The work function and density of states near the Fermi level of 14 films with (001) faces were calculated with PBEsol in Quantum ESPRESSO and are listed below. Structures: relaxed with PBE before these calculations.

| crystal | crystal structure | film | work function (eV) | DOS within 0.2 eV of the Fermi level (states/eV per atom) |
|---|---|---|---|---|
| RhO2(001) | rutile | 7.8 Å | 5.5 | 0.90 |
| AlNi4Si3(001) | – | 11 Å, Al at the surface | 4.0 | 0.36 |
| TaB(001) | rock salt | 18.4 Å | 4.9 | 0.19 |
| GaAu(001) | Pnma | 12.9 Å | 4.4 | 0.34 |
| NbC(001) | rock salt | 13.4 Å | 3.8 | 0.34 |
| Ni4PtSi5(001) | – | 11 Å, Pt at the surface | 4.9 | 0.40 |
| In(001) | – | 14 Å, In at the surface | 3.9 | 0.48 |
| Mo(001) | bcc | 6.3 Å | 3.9 | 1.33 |
| NiSi(001) | Pnma | 11.3 Å | 4.5 | 0.40 |
| Pd(001) | fcc | 17.7 Å | 5.2 | 2.28 |
| Al2NiCuAg(001) | – | 9 Å, Ni at the surface | 4.6 | 0.36 |
| PdSe2(001) | Pa-3 | 12.5 Å | 5.0 | 0.45 |
| MnO(001) | rock salt | 13.3 Å | 3.2 | 0.38 |
| Ta(001) | bcc | 13.3 Å | 3.9 | 0.99 |

The density of states near the Fermi level is highest for Pd(001) (2.28 states/eV per atom) and lowest for TaB(001) (0.19 states/eV per atom). Density of states near the Fermi level and work function appear unrelated in these data.